Listing of band gap and maximum atomic spin moment for crystals that contain fluorine

The band gap and maximum atomic spin moment of 7 crystals that contain fluorine follow, all computed in GPAW with r2SCAN.

```
crystal                    band gap (eV)  max. spin moment of an atom (μB)
NiF3 (R-3c)                          0.0                             0.978
NiAuF6 (P-3)                         0.0                             1.650
CaFeSbF (P4/nmm)                     0.0                             2.913
NbCrF6 (I4/mmm)                      0.7                             3.499
Mg2ZnCoF8 (P-1)                      2.0                             2.694
RbFeF4 (P4/mmm)                      2.4                             4.190
MnTlF3 (cubic perovskite)            2.5                             4.479
```

Sorting by maximum atomic spin moment roughly sorts by band gap too: the larger the maximum atomic spin moment, the larger the band gap, on the whole. Exceptions exist, among them CaFeSbF and Mg2ZnCoF8. The maximum atomic spin moment of CaFeSbF is larger (2.913 μB versus 2.694 μB), while its band gap is smaller (0.0 eV versus 2.0 eV). Of all entries, NiF3 shows the smallest maximum atomic spin moment, 0.978 μB, and MnTlF3 the largest maximum atomic spin moment, 4.479 μB.